Transverse speed of sound and maximum zone-centre phonon frequency without LO shift of crystals that contain nickel

For 11 crystals that contain nickel, the transverse speed of sound and maximum zone-centre phonon frequency without LO shift were calculated with EAM in LAMMPS 22 Jul 2025, and the results are collected in the table.

```
crystal,structure,transverse speed of sound (km/s),"max. phonon at Γ, no LO shift (cm⁻¹)"
Fe2Ni5,R-3m,2.95,403.98
Co4NiCu5,Cm,2.63,294.09
Fe2Ni5Pd,Pmmm,2.53,295.68
Fe2Co3Ni6Pt,Pm,2.52,310.72
Co2NiPd,Cmmm,2.47,292.14
Fe2Co2Ni3Pd,Pmm2,2.45,290.53
CoNi3Pd2,Amm2,2.34,268.14
CoNi2Pt,R3m,2.17,298.61
NiPd3,C2/c,2.14,234.48
FeNiPt,P3m1,1.84,275.22
Fe2NiPt,Pmmm,1.82,279.63
```

- The maximum zone-centre phonon frequency without LO shift ranges from 234.48 cm⁻¹ for NiPd3 to 403.98 cm⁻¹ for Fe2Ni5.
- Crystals with a higher transverse speed of sound tend to have a higher maximum zone-centre phonon frequency without LO shift as well.
- Co2NiPd and CoNi2Pt go against this tendency. The transverse speed of sound of Co2NiPd is higher (2.47 km/s against 2.17 km/s), while its maximum zone-centre phonon frequency without LO shift is lower: 292.14 cm⁻¹ against 298.61 cm⁻¹.
- Co4NiCu5 is another exception: it has the higher transverse speed of sound (2.63 km/s against 2.52 km/s for Fe2Co3Ni6Pt), yet its maximum zone-centre phonon frequency without LO shift is lower, at 294.09 cm⁻¹ compared with 310.72 cm⁻¹.